Calculated defect formation energy and maximum shift of a host atom are given for 14 point defects in crystals that contain germanium. The calculations were done with SevenNet-0 in SevenNet.

```
crystal	crystal structure	defect	defect formation energy (eV)	max. shift of a host atom (Å)
Si3Ge7	R3m	Si interstitial, cell of 41 atoms	2.10	1.398
Si3Ge	R3	Ge interstitial, cell of 25 atoms	2.31	1.283
Si2GeSn3N8	Pm	N vacancy (site 6 of 8), cell of 27 atoms	0.47	0.842
SiGe5N8	I-4	O interstitial, cell of 29 atoms	1.31	0.521
SiGe7Sn2	Cm	Ge vacancy (site 7 of 7), cell of 29 atoms	1.44	0.361
Ge7Sn	P-43m	Ge vacancy (next to 4 Ge), cell of 31 atoms	0.99	0.344
SiGe3O8	C2/m	Ge vacancy (site 1 of 2), cell of 47 atoms	11.53	0.160
SiGe4SnN8	C2/m	Sn-on-Ge antisite (4-fold site), cell of 28 atoms	0.58	0.148
GeSn3O8	P2/m	Ge-on-Sn antisite (site 2 of 2), cell of 24 atoms	0.40	0.128
Ge	P6_3/mmc	Ge interstitial, cell of 49 atoms	1.23	0.097
Si15Ge	Amm2	He interstitial, cell of 33 atoms	0.34	0.088
Si2GeSn3	P3m1	Ge-on-Si antisite (next to 4 Sn), cell of 24 atoms	-0.27	0.061
TiGeO4	Cmmm	Ge-on-Ti antisite, cell of 24 atoms	4.53	0.046
Ti2Pt2SiGe	R3m	Ti vacancy (site 1 of 2), cell of 23 atoms	2.05	0.038
```

The maximum shift of a host atom ranges from 0.038 Å for the Ti vacancy in Ti2Pt2SiGe to 1.398 Å for the Si interstitial in Si3Ge7. No clear tendency links the maximum shift of a host atom to the defect formation energy in these data. Only neutral defects are treated here. Their energies assume that atoms are exchanged with the pure elements.